For 7 films that contain tellurium, the electron affinity, minimum direct gap and mean nearest-neighbour distance were obtained from r2SCAN calculations carried out in VASP, and the results are compiled below.

```
crystal,crystal structure,film,electron affinity (eV),minimum direct gap (eV),mean nearest-neighbour distance (Å)
Hg2TeS(11-20),R3m,8.8 Å,4.401,0.993,2.57
InCuTe2(110),I-42d,6.7 Å,4.352,1.116,2.59
Zn2TeSe(11-20),P3m1,4.2 Å,2.838,3.203,2.42
Zn5Te4Se(11-20),R3m,6.4 Å,3.559,2.255,2.54
CdHgTeS(11-20),P3m1,6.6 Å,4.125,1.667,2.56
CdTe(10-10),wurtzite,15.8 Å,3.987,1.554,2.80
LaAsTe(010),Pnma,4.1 Å,4.649,0.650,2.78
```

With 2.80 Å, the mean nearest-neighbour distance of CdTe(10-10) is the largest in the set. The smallest mean nearest-neighbour distance, 2.42 Å, is calculated for Zn2TeSe(11-20). Crystals with a larger mean nearest-neighbour distance tend to show a smaller minimum direct gap. This tendency is not followed by CdTe(10-10) and Hg2TeS(11-20). Although the mean nearest-neighbour distance of CdTe(10-10) is larger (2.80 Å against 2.57 Å), its minimum direct gap of 1.554 eV is larger than the 0.993 eV of Hg2TeS(11-20).